### Calculated net spin moment per atom and band gap on the k-point mesh of crystals that contain fluorine

We calculated the net spin moment per atom and band gap on the k-point mesh of 9 crystals that contain fluorine using r2SCAN as implemented in VASP. The table below collects the values. The calculations started from structures that had already been relaxed with PBE+U. A gap below 0.1 eV counts as zero.

| crystal | net moment per atom (μB) | gap on the k-point mesh (eV) |
|---|---|---|
| Cs2KCrF6 (Fm-3m) | 0.300 | 3.41 |
| K2MnCrF7 (Imma) | 0.727 | 1.90 |
| Rb2LiFe3F12 (C2/m) | 0.278 | 1.79 |
| Fe2PbF8 (I422) | 0.000 | 1.59 |
| NaMnF4 (P2_1/c) | 0.666 | 1.46 |
| Li2VAgF6 (P2_1/c) | 0.200 | 1.03 |
| Li6VCr2F18 (P-3m1) | 0.185 | 0.00 |
| CrCu2F6 (P4_2/mnm) | 0.366 | 0.00 |
| MnCu2F6 (P2_1/c) | 0.333 | 0.00 |

At one end of the range was K2MnCrF7, with a net spin moment per atom of 0.727 μB. At the other was Fe2PbF8, with 0.000 μB. No clear link between the net spin moment per atom and the band gap on the k-point mesh emerged from these values. The mean net spin moment per atom was 0.575 μB for the 3 crystals that contain manganese and 0.222 μB for the remainder.